Films with (110) faces that contain nitrogen: mean nearest-neighbour distance and surface energy

This entry records calculated mean nearest-neighbour distance and surface energy for 11 films with (110) faces that contain nitrogen. All values were obtained with PBEsol as implemented in Quantum ESPRESSO.

```json
[
  {"crystal": "Si2N2O(110)", "crystal structure": "Cmc2_1", "film": "9.4 Å", "mean nearest-neighbour distance (Å)": 1.655, "surface energy (J/m²)": 1.93},
  {"crystal": "AlN(110)", "crystal structure": "zinc blende", "film": "9.3 Å", "mean nearest-neighbour distance (Å)": 1.848, "surface energy (J/m²)": 2.43},
  {"crystal": "V2N(110)", "crystal structure": "I4_1/amd", "film": "5.6 Å", "mean nearest-neighbour distance (Å)": 1.886, "surface energy (J/m²)": 3.10},
  {"crystal": "HfTiCrN3(110)", "crystal structure": "I4mm", "film": "8.6 Å", "mean nearest-neighbour distance (Å)": 2.020, "surface energy (J/m²)": 1.33},
  {"crystal": "Ti3Nb2N5(110)", "crystal structure": "I4/mmm", "film": "6.4 Å", "mean nearest-neighbour distance (Å)": 2.056, "surface energy (J/m²)": 1.51},
  {"crystal": "ZrTiN2(110)", "crystal structure": "P4/mmm", "film": "6.6 Å", "mean nearest-neighbour distance (Å)": 2.133, "surface energy (J/m²)": 1.48},
  {"crystal": "Hf2CN(110)", "crystal structure": "P4/mmm", "film": "4.6 Å", "mean nearest-neighbour distance (Å)": 2.193, "surface energy (J/m²)": 1.97},
  {"crystal": "Hf5C2N3(110)", "crystal structure": "I4/mmm", "film": "4.5 Å", "mean nearest-neighbour distance (Å)": 2.199, "surface energy (J/m²)": 1.94},
  {"crystal": "Y2Sc3N5(110)", "crystal structure": "I4/mmm", "film": "9.3 Å", "mean nearest-neighbour distance (Å)": 2.217, "surface energy (J/m²)": 1.05},
  {"crystal": "Y2ScInN4(110)", "crystal structure": "P4mm", "film": "7.1 Å", "mean nearest-neighbour distance (Å)": 2.262, "surface energy (J/m²)": 1.02},
  {"crystal": "Ca2AuN(110)", "crystal structure": "Cmcm", "film": "6.8 Å", "mean nearest-neighbour distance (Å)": 2.381, "surface energy (J/m²)": 1.08}
]
```

The mean nearest-neighbour distance ranges from 1.655 Å for Si2N2O(110) to 2.381 Å for Ca2AuN(110). A higher surface energy generally goes together with a smaller mean nearest-neighbour distance in this table. Hf5C2N3(110) and HfTiCrN3(110) run against this tendency. Hf5C2N3(110) has the higher surface energy of the two (1.94 J/m² against 1.33 J/m²), yet its mean nearest-neighbour distance is larger (2.199 Å against 2.020 Å). A similar surface energy does not imply a similar mean nearest-neighbour distance: Si2N2O(110) (1.93 J/m²) and Hf5C2N3(110) (1.94 J/m²) have values of the mean nearest-neighbour distance of 1.655 Å and 2.199 Å.